Here we collect 12 crystals that contain niobium together with their formation energy and volume per atom. Every value was calculated with rev-vdW-DF2, using Quantum ESPRESSO.

```
crystal               formation energy (eV/atom)  volume per atom (Å³)
NbInF8 (Amm2)                             -2.860                 12.76
NbW3SeS7 (P3m1)                           -0.963                 18.61
TaNbW2S8 (P-6m2)                          -1.071                 18.66
Nb2PdS6 (C2/m)                            -0.976                 19.26
NbW2Mo3Se6S6 (P-62m)                      -0.867                 19.34
Nb2SeS3 (P3m1)                            -1.121                 20.17
NbWSe3S (P3m1)                            -0.815                 20.67
Nb2WMoSe8 (Imm2)                          -0.734                 21.31
NbSn2Se3S3 (P3m1)                         -0.581                 23.25
NbW3Te8 (P-6m2)                           -0.115                 25.97
Hf3NbTe6Se2 (P3m1)                        -0.710                 28.04
NbTl3P2Cl2 (Fmm2)                         -0.445                 29.70
```

In most of the table, the formation energy grows with the volume per atom, so that a larger volume per atom tends to come with a higher formation energy. Nb2SeS3 and NbW3SeS7 go against this. Although Nb2SeS3 has the larger volume per atom of the two (20.17 Å³ and 18.61 Å³), its formation energy of -1.121 eV/atom is lower than the -0.963 eV/atom of NbW3SeS7.